## Electron affinity, minimum direct gap and ionisation energy for a set of films with (100) faces

Here are the electron affinity, minimum direct gap and ionisation energy I calculated for 9 films with (100) faces, using PBEsol+D3 as implemented in GPAW. The crystal structures themselves had been relaxed beforehand with r2SCAN.

| crystal | crystal structure | film | electron affinity (eV) | minimum direct gap (eV) | ionisation energy (eV) |
|---|---|---|---|---|---|
| SiGeO4(100) | Cmmm | 15.2 Å | 5.1 | 2.854 | 8.0 |
| Ga2InSbAs2(100) | Imm2 | 8.4 Å | 3.7 | 1.046 | 4.7 |
| Cd5SeS4(100) | Imm2 | 6.2 Å | 4.2 | 1.711 | 5.9 |
| Ga5As3P2(100) | Imm2 | 5.9 Å | 4.9 | 0.608 | 5.2 |
| AlGa4Sb5(100) | Imm2 | 8.7 Å | 4.0 | 0.664 | 4.6 |
| Ga2O3(100) | C2/m | 17.9 Å | 4.8 | 2.183 | 7.0 |
| AlGa4As4P(100) | Imm2 | 6.0 Å | 4.8 | 0.604 | 5.2 |
| Mg5Te3Se2(100) | C2/m | 13.7 Å | 4.0 | 1.214 | 5.2 |
| SiC(100) | Pmma | 9.0 Å | 4.2 | 0.184 | 4.3 |

The ionisation energy and the minimum direct gap broadly go together here, so that a higher ionisation energy usually comes with a larger minimum direct gap. Not every pair fits, though. Ga5As3P2(100) has an ionisation energy of 5.2 eV and Ga2InSbAs2(100) one of 4.7 eV, so Ga5As3P2(100) is the one with the higher ionisation energy, and still its minimum direct gap of 0.608 eV is smaller than the 1.046 eV of Ga2InSbAs2(100). AlGa4As4P(100) is likewise out of line when set next to AlGa4Sb5(100). It has the higher ionisation energy of the two (5.2 eV, against 4.6 eV for AlGa4Sb5(100)), while its minimum direct gap of 0.604 eV is smaller than the 0.664 eV found for AlGa4Sb5(100).